Crystals of space group P-42m and their band gap and effective electron mass

We calculated band gap and effective electron mass for 6 crystals of space group P-42m with r2SCAN, using VASP, and put the results in the table below. For the structures, we started from ones relaxed with PBEsol. Just to be clear, the mean atomic mass comes from the formula, not from the calculations.

```
crystal     band gap (eV)  mean atomic mass (u)  electron mass (mₑ)
MgZnCd2Te4            1.8                   103                0.13
YAl2GaN4              2.3                    34                0.25
Y6AlInN8              1.1                    49                0.29
B4As2PN               0.4                    30                0.32
Li2AuAsO4             0.6                    44                0.38
Sc6AlInN8             2.7                    33                0.39
```

Sorting by band gap doesn't put mean atomic mass in any recognisable order here. The range of band gap runs from 0.4 eV for B4As2PN up to 2.7 eV for Sc6AlInN8.